**Density of states near the Fermi level, volume per atom and lattice parameter c of crystals with the hcp structure**

Below you'll find density of states near the Fermi level, volume per atom and lattice parameter c of 8 crystals with the hcp structure, as calculated with PBE+D3(BJ) in VASP 6.6.1.

| crystal | DOS within 0.2 eV of the Fermi level (states/eV per atom) | volume per atom (Å³) | c (Å) |
|---|---|---|---|
| Bi | 0.62 | 30.21 | 5.912 |
| Tl | 0.42 | 29.59 | 5.478 |
| Sn | 0.52 | 26.52 | 5.356 |
| Mg | 0.39 | 21.63 | 5.036 |
| Cd | 0.30 | 21.25 | 5.308 |
| Li | 0.47 | 18.17 | 4.813 |
| Ag | 0.29 | 16.93 | 4.703 |
| Al | 0.40 | 15.92 | 4.704 |

Mostly, the crystals with a larger lattice parameter c also show a larger volume per atom. Not every crystal follows the trend. For Cd the lattice parameter c is 5.308 Å, larger than the 5.036 Å of Mg, and still its volume per atom (21.25 Å³) is smaller than that of Mg (21.63 Å³). Of all entries, Bi shows the largest volume per atom, 30.21 Å³, and Al the smallest, 15.92 Å³.